The table lists the bulk modulus, Young's modulus, volume per atom and maximum zone-centre phonon frequency without LO shift of 11 crystals of space group C222 that contain silicon. All values were calculated with SevenNet-l3i5 in SevenNet.

\begin{tabular}{lrrrr}
\hline
crystal & bulk modulus (GPa) & Young's modulus (GPa) & volume per atom (Å³) & max. phonon at Γ, no LO shift (cm⁻¹) \\
\hline
Hf2CoNi3Si4 & 199.4 & 148 & 13.587 & 495.85 \\
W2MoSi6 & 209.2 & 204 & 13.612 & 349.85 \\
ZrV3Si8 & 160.8 & 179 & 13.748 & 462.71 \\
ZrMo3Si8 & 155.6 & 183 & 14.308 & 418.19 \\
Ti3NbSi8 & 162.3 & 173 & 14.348 & 434.93 \\
HfTi3Si8 & 152.5 & 168 & 14.638 & 419.93 \\
Ta2NbSi6 & 180.5 & 215 & 14.718 & 383.27 \\
Ta3Si2Ge4 & 155.9 & 198 & 15.911 & 352.86 \\
ZrHf3Si8 & 114.9 & 163 & 16.222 & 354.44 \\
NbSi4Ge6Sn & 66.3 & 54 & 23.578 & 364.64 \\
HfSi4Ge6Sn & 71.2 & 62 & 23.805 & 368.22 \\
\hline
\end{tabular}

- Sort the crystals by bulk modulus. The volume per atom then mostly falls. So a higher bulk modulus tends to mean a smaller volume per atom.
- Compare Ta2NbSi6 and ZrMo3Si8. The bulk modulus is higher for Ta2NbSi6, 180.5 GPa against 155.6 GPa. Still, the volume per atom of Ta2NbSi6 is larger, 14.718 Å³ against 14.308 Å³.
- On average, the volume per atom is 21.098 Å³ for the crystals that contain germanium, of which there are 3. It is 14.398 Å³ for the rest.
- The volume per atom ranges from 13.587 Å³ for Hf2CoNi3Si4 to 23.805 Å³ for HfSi4Ge6Sn.